Films that contain gallium: electron affinity and band gap

The electron affinity and band gap tabulated here were calculated for 10 films that contain gallium. The calculations used r2SCAN and were run in GPAW. Structural relaxation was carried out separately, with PBEsol, before the present calculations were run.

| crystal | crystal structure | film | electron affinity (eV) | band gap (eV) |
|---|---|---|---|---|
| AlGaBP3(010) | Imm2 | 7.2 Å | 4.80 | 0.44 |
| Al2GaAs2P(11-20) | P3m1 | 5.9 Å | 5.02 | 0.58 |
| Al2GaAsP2(11-20) | P3m1 | 5.9 Å | 5.08 | 0.63 |
| AlGaInP3(11-20) | P3m1 | 5.9 Å | 4.90 | 0.80 |
| Al2GaAs3(010) | Imm2 | 12.1 Å | 4.14 | 1.31 |
| GaP(110) | zinc blende | 17.3 Å | 4.24 | 1.33 |
| Al2GaInP4(010) | Cm | 7.9 Å | 4.15 | 1.67 |
| GaAs(11-20) | wurtzite | 8.0 Å | 3.75 | 1.71 |
| GaInP2(11-20) | R3m | 4.0 Å | 3.62 | 2.13 |
| GaN(10-10) | wurtzite | 13.8 Å | 3.81 | 2.16 |

There is a general tendency for the electron affinity to be smaller where the band gap is larger, although the pattern is not strict. Al2GaAsP2(11-20) and AlGaBP3(010) illustrate an exception: the band gap of Al2GaAsP2(11-20) (0.63 eV) is larger than that of AlGaBP3(010) (0.44 eV), but the electron affinity of Al2GaAsP2(11-20) (5.08 eV) is larger than that of AlGaBP3(010) (4.80 eV). Among the crystals that contain aluminium, 6 in all, the mean band gap comes to 0.91 eV, whereas the other entries give a mean of 1.83 eV. The band gap ranges from 0.44 eV for AlGaBP3(010) up to 2.16 eV for GaN(10-10).